# A table of band gap, density and mean nearest-neighbour distance for crystals with the zinc-blende structure that contain nitrogen

This table collects calculated values for 7 crystals with the zinc-blende structure that contain nitrogen. The properties shown are band gap, density and mean nearest-neighbour distance, and every value comes from revTPSS calculations in VASP.

<table>
<tr><th>crystal</th><th>band gap (eV)</th><th>density (g/cm³)</th><th>mean nearest-neighbour distance (Å)</th></tr>
<tr><td>InN</td><td>0.0</td><td>6.73</td><td>2.18</td></tr>
<tr><td>ScN</td><td>2.4</td><td>3.33</td><td>2.12</td></tr>
<tr><td>HfN</td><td>0.0</td><td>10.97</td><td>2.11</td></tr>
<tr><td>NbN</td><td>0.0</td><td>6.51</td><td>2.07</td></tr>
<tr><td>GaN</td><td>1.5</td><td>6.04</td><td>1.96</td></tr>
<tr><td>AlN</td><td>3.2</td><td>3.23</td><td>1.90</td></tr>
<tr><td>BN</td><td>4.3</td><td>3.48</td><td>1.57</td></tr>
</table>

Comparing any two crystals in the table, the one with the larger band gap will usually have the lower density. This is a general pattern rather than a rule without exceptions. BN does not follow this pattern. Its band gap of 4.3 eV is larger than the 2.4 eV of ScN, yet its density, 3.48 g/cm³, is higher than that of ScN (3.33 g/cm³).